Calculated values for crystals of space group P-3m1 that contain nitrogen, effective electron mass and effective hole mass

This memo covers 6 crystals of space group P-3m1 that contain nitrogen. Their effective electron mass and effective hole mass come from PBE calculations run in FLEUR MaX-R8.1 and are given in the table that follows. Unlike the other columns, the mean atomic mass needs no calculation, since the formula alone determines it.

```
crystal   electron mass (mₑ)  hole mass (mₑ)  mean atomic mass (u)
Sc2InN3                 0.53            0.41                    41
Y4AlGaN6                0.31            0.50                    45
YGa2N3                  0.29            0.70                    45
Y2GaN3                  0.34            0.53                    48
YScInN3                 0.49            0.43                    48
Ga2InN3                 0.22            0.63                    49
```

In most rows, a larger effective hole mass is paired with a smaller effective electron mass. Treat this as a tendency, not a rule. YGa2N3 and Ga2InN3 go against this tendency. The effective hole mass of YGa2N3 (0.70 mₑ) is larger than that of Ga2InN3 (0.63 mₑ), yet its effective electron mass (0.29 mₑ) is larger than the effective electron mass of Ga2InN3 (0.22 mₑ). The largest effective electron mass in the table belongs to Sc2InN3, and the smallest effective electron mass belongs to Ga2InN3.